## Point defects in crystals that contain antimony: maximum shift of a host atom, outward shift of the neighbours and defect formation energy

The following values of maximum shift of a host atom, outward shift of the neighbours and defect formation energy were obtained by calculation for 8 point defects in crystals that contain antimony. All calculations used PET-MAD-S 1.6+D3(BJ) as implemented in UPET 0.3.1.

```
crystal       crystal structure                                             defect  max. shift of a host atom (Å)  mean outward shift of neighbours (Å)  defect formation energy (eV)
Sb4Te3Se3                   P-1         Se vacancy (3-fold site), cell of 29 atoms                          0.595                                -0.213                           1.8
Bi2Sb4Te9                    Cm         Te vacancy (site 1 of 9), cell of 29 atoms                          0.416                                -0.181                           1.7
Bi3SbTe6                      –  Te vacancy (site 4 of 6), sheet, cell of 19 atoms                          0.338                                -0.156                           2.1
AlGaIn2SbAs3                 Pm                Sb-on-Al antisite, cell of 32 atoms                          0.265                                 0.234                           2.4
Sb2Se3                     Pnma  Se-on-Sb antisite (5-fold site), cell of 40 atoms                          0.251                                 0.080                           0.9
Sb2Te2Se                     Cm         Sb vacancy (site 6 of 6), cell of 29 atoms                          0.243                                 0.011                           1.3
GaB2Sb2As                  Imm2                 B-on-Ga antisite, cell of 30 atoms                          0.239                                -0.227                           1.2
BiSb3Te4Se2                 R3m  Sb-on-Te antisite (site 2 of 4), cell of 30 atoms                          0.114                                -0.108                           0.9
```

The mean defect formation energy is 1.2 eV among the 4 crystals that contain selenium and 1.9 eV among the remainder. The data show that a larger maximum shift of a host atom is usually found alongside a higher defect formation energy. Compared with the Se vacancy in Sb4Te3Se3, the Sb-on-Al antisite in AlGaIn2SbAs3 has a higher defect formation energy, 2.4 eV against 1.8 eV. Its maximum shift of a host atom, however, is smaller: 0.265 Å against 0.595 Å. Defect energies are for neutral defects, with atoms exchanged against the pure elements.